### Calculated band gaps of crystals of space group Pm

Below are 6 crystals of space group Pm with their band gaps. The values come from SCAN calculations run in VASP. Before these calculations, the structures had been relaxed with r2SCAN+rVV10. The mean atomic mass is given for reference. It is derived from the formula, not computed. Whether all of these crystals can be made is not answered by such calculations. Some exist only on paper.

```
crystal	band gap (eV)	mean atomic mass (u)
Ge4TeSe2S	0.830	76.0
Sn4Te2Se3S2O	0.000	87.3
Ge4TeSe3	0.698	81.9
ReMo3Te4Se4	0.000	108.4
Pb8Te3Se4S	0.494	149.3
Ge8Te3Se4S	0.742	82.0
```

Crystals that contain germanium, 3 in all, average 0.757 eV in band gap, against 0.165 eV for the rest. Crystals with a higher mean atomic mass tend to have a smaller band gap. Pb8Te3Se4S and Sn4Te2Se3S2O go against this. Although Pb8Te3Se4S has the higher mean atomic mass of the two (149.3 u and 87.3 u), its band gap of 0.494 eV is larger than the 0.000 eV of Sn4Te2Se3S2O.